## Volume per atom, Poisson's ratio and Debye temperature of crystals that contain hafnium

Below are 15 crystals that contain hafnium. The volume per atom, Poisson's ratio and Debye temperature in the table come from LDA calculations run in SIESTA.

```
crystal       structure  volume per atom (Å³)  Poisson's ratio  elastic Debye temperature (K)
HfSe2              Pa-3                  22.6             0.35                         244.68
HfS2               Pa-3                  19.5             0.35                         303.45
HfZn3        Cu3Au type                  14.8             0.30                         327.01
HfRu          CsCl type                  16.1             0.30                         360.51
Mg4HfSiO8         F-43m                  10.2             0.30                         603.77
ZrHfN2           P4/mmm                  11.4             0.25                         588.38
HfTiC2           P4/mmm                  11.0             0.21                         671.96
HfAlCu2         Heusler                  14.0             0.33                         351.15
HfTaGe2          P4/mmm                  18.0             0.31                         304.35
Hf3TaC4           Pm-3m                  11.6             0.20                         579.13
HfMnIrGe          F-43m                  14.1             0.36                         305.03
HfPtGe     half-Heusler                  18.6             0.33                         288.77
Zr3HfN4           Pm-3m                  11.6             0.25                         630.11
HfN            wurtzite                  14.1             0.41                         255.65
HfIr2       cubic Laves                  16.0             0.29                         369.53
```

There is a tendency for the Poisson's ratio to be lower where the Debye temperature is higher. HfMnIrGe has a higher Debye temperature than HfPtGe (305.03 K vs. 288.77 K), yet the Poisson's ratio of HfMnIrGe is higher: 0.36 vs. 0.33. The trend also fails for Zr3HfN4 and Hf3TaC4. For Zr3HfN4 the Debye temperature is 630.11 K, against 579.13 K for Hf3TaC4, so its Debye temperature is higher. Its Poisson's ratio, however, is higher: 0.25 compared with 0.20.